# Point defects in crystals that contain carbon: gap between filled and empty levels and maximum shift of a host atom

The table lists gap between filled and empty levels and maximum shift of a host atom for 11 point defects in crystals that contain carbon, calculated with GFN1-xTB in tblite 0.8.0.

| crystal | crystal structure | defect | gap between filled and empty levels (eV) | max. shift of a host atom (Å) |
|---|---|---|---|---|
| GeC7 | P-43m | C-on-Ge antisite, cell of 64 atoms | 4.465 | 0.250 |
| GeSiC2 | P3m1 | C-on-Si antisite (site 2 of 2), cell of 32 atoms | 1.831 | 0.281 |
| GeC | P6_3mc | C-on-Ge antisite (site 1 of 3), cell of 36 atoms | 1.798 | 0.374 |
| Si5PbC6 | P3m1 | Pb-on-Si antisite (site 5 of 5), cell of 36 atoms | 1.708 | 0.340 |
| Si5SnC6 | Cm | C interstitial, cell of 25 atoms | 0.289 | 0.554 |
| TiSi4C5 | P3m1 | Si vacancy (site 1 of 4), cell of 39 atoms | 0.141 | 1.147 |
| SiGe3C4 | Cm | C vacancy (site 4 of 4), cell of 31 atoms | 0.110 | 0.201 |
| Si4SnC5 | R3m | H interstitial, cell of 41 atoms | 0.000 | 0.489 |
| SiC | Amm2 | C vacancy (next to 2 C), +3% biaxial strain in the (001) plane, cell of 31 atoms | 0.000 | 0.282 |
| Si7SnC8 | Pm | Li interstitial, cell of 33 atoms | 0.000 | 0.087 |
| C | Fmmm | H interstitial, cell of 49 atoms | 0.000 | 0.073 |

Averaged over the 4 crystals that contain germanium, the gap between filled and empty levels is 2.051 eV. Over the remaining crystals it is 0.305 eV. Gap between filled and empty levels and maximum shift of a host atom are not clearly related in these data.